This table contains densities of states near the Fermi level of 10 crystals of three elements. The values come from r2SCAN calculations run in VASP. The crystal structures were relaxed with PBEsol beforehand. The mean atomic mass follows directly from the composition and is not a calculation result.

| crystal | DOS within 0.2 eV of the Fermi level (states/eV per atom) | mean atomic mass (u) |
|---|---|---|
| Si2Ge3Sn3 (P3m1) | 0.04 | 78.77 |
| GaMoAs (I4mm) | 0.17 | 80.20 |
| Cu4Ag3Pt (Pmm2) | 0.23 | 96.61 |
| CuAg5Ge2 (Pmm2) | 0.26 | 93.52 |
| InAg2Au2 (P3m1) | 0.28 | 144.90 |
| InFeO3 (cubic perovskite) | 0.43 | 43.73 |
| CoPdGe2 (P2_1) | 0.47 | 77.65 |
| ScNi2Si2 (I4/mmm) | 0.64 | 43.70 |
| TaNbIr2 (P4/mmm) | 0.74 | 164.57 |
| MnCo3Ni (R3m) | 0.90 | 58.09 |

Of all entries, MnCo3Ni shows the highest density of states near the Fermi level (0.90 states/eV per atom) and Si2Ge3Sn3 the lowest (0.04 states/eV per atom). Density of states near the Fermi level and mean atomic mass show no consistent connection in these data.